A table of mean nearest-neighbour distance, density and formation energy for crystals that contain titanium

For each of 8 crystals that contain titanium, we calculated the mean nearest-neighbour distance, density and formation energy with PBEsol, using VASP, and the results are collected in the table below.

| crystal | mean nearest-neighbour distance (Å) | density (g/cm³) | formation energy (eV/atom) |
|---|---|---|---|
| TiTa3 (Cmmm) | 2.8154 | 14.109 | 0.0377 |
| TiNb3Co8 (P-4m2) | 2.4592 | 9.165 | -0.2381 |
| Ti2Ta (P3m1) | 2.7222 | 9.100 | 0.0772 |
| Ti3WSi4 (Pmmm) | 2.5567 | 6.437 | -0.4572 |
| Ti3NbN4 (Cmmm) | 2.1077 | 6.312 | -1.7745 |
| Ti5Nb (Pmm2) | 2.6748 | 5.527 | 0.0221 |
| Ti3NbO8 (P2/m) | 1.9645 | 4.720 | -3.0328 |
| Ti2Al3C4 (P6_3/mmc) | 2.0353 | 3.894 | -0.4325 |

Crystals with a higher formation energy tend to have a larger mean nearest-neighbour distance as well, although the trend is not strict. One exception is worth pointing out: TiNb3Co8 has a higher formation energy than Ti3WSi4 (-0.2381 eV/atom against -0.4572 eV/atom), but its mean nearest-neighbour distance is smaller, 2.4592 Å compared with 2.5567 Å. Of all the crystals in the table, TiTa3 has the largest mean nearest-neighbour distance, at 2.8154 Å, and Ti3NbO8 the smallest mean nearest-neighbour distance, at 1.9645 Å.